# Crystals of space group Immm: calculated Fermi velocity and density of states near the Fermi level

Below we give the Fermi velocity and density of states near the Fermi level for 6 crystals of space group Immm, as calculated with PBEsol in FLEUR. The crystal structures come from a prior relaxation with r2SCAN. We obtain the mean atomic mass from the chemical formula, not from the calculations.

| crystal | mean Fermi velocity (×10⁵ m/s) | mean atomic mass (u) | DOS within 0.2 eV of the Fermi level (states/eV per atom) |
|---|---|---|---|
| ReW3 | 6.16 | 184.4 | 0.65 |
| Pt2Mo | 5.21 | 162.0 | 0.63 |
| TaPd2 | 5.09 | 131.3 | 0.59 |
| Pd2Mo | 4.54 | 102.9 | 0.70 |
| NbPd2 | 5.39 | 101.9 | 0.63 |
| TiPd2 | 3.79 | 86.9 | 0.55 |

A higher mean atomic mass mostly goes with a higher Fermi velocity in this set. One exception is TaPd2: its mean atomic mass is higher than that of NbPd2 (131.3 u against 101.9 u), yet its Fermi velocity is lower (5.09 ×10⁵ m/s against 5.39 ×10⁵ m/s).